**Calculated density of states near the Fermi level and Fermi velocity of crystals that contain selenium**

The density of states near the Fermi level and Fermi velocity of 16 crystals that contain selenium are given below. These values come from calculations with r2SCAN in GPAW. The crystal structures were relaxed beforehand with PBEsol.

| crystal | structure | DOS within 0.2 eV of the Fermi level (states/eV per atom) | mean Fermi velocity (×10⁵ m/s) |
|---|---|---|---|
| TiSe | NiAs type | 0.5 | 2.54 |
| FeNiSe2 | P-3m1 | 1.0 | 2.58 |
| V2PSe | P-6m2 | 0.6 | 3.09 |
| CuSbSe2 | P3m1 | 0.5 | 4.05 |
| InAgSe2 | R-3m | 0.2 | 4.15 |
| HfSe2 | fluorite | 0.2 | 4.53 |
| PtTeSe | P3m1 | 0.3 | 5.21 |
| NiCuTeSe | R3m | 0.5 | 5.56 |
| NiTeSe | P3m1 | 0.4 | 5.56 |
| WSe3 | ReO3 type | 0.7 | 6.05 |
| Hg2TeSe | P4/mmm | 0.5 | 6.64 |
| Ag2SeS | R-3m | 0.5 | 7.19 |
| Ag2PSe | R-3m | 0.5 | 7.47 |
| CuSe | P4_2/mmc | 0.3 | 7.59 |
| Ag2TeSe | R-3m | 0.5 | 8.12 |
| YSe | rock salt | 0.5 | 8.91 |

Of all the crystals, YSe has the highest Fermi velocity, with 8.91 ×10⁵ m/s. At the other end stands TiSe, with 2.54 ×10⁵ m/s. We look for a trend between the density of states near the Fermi level and the Fermi velocity. This table shows none.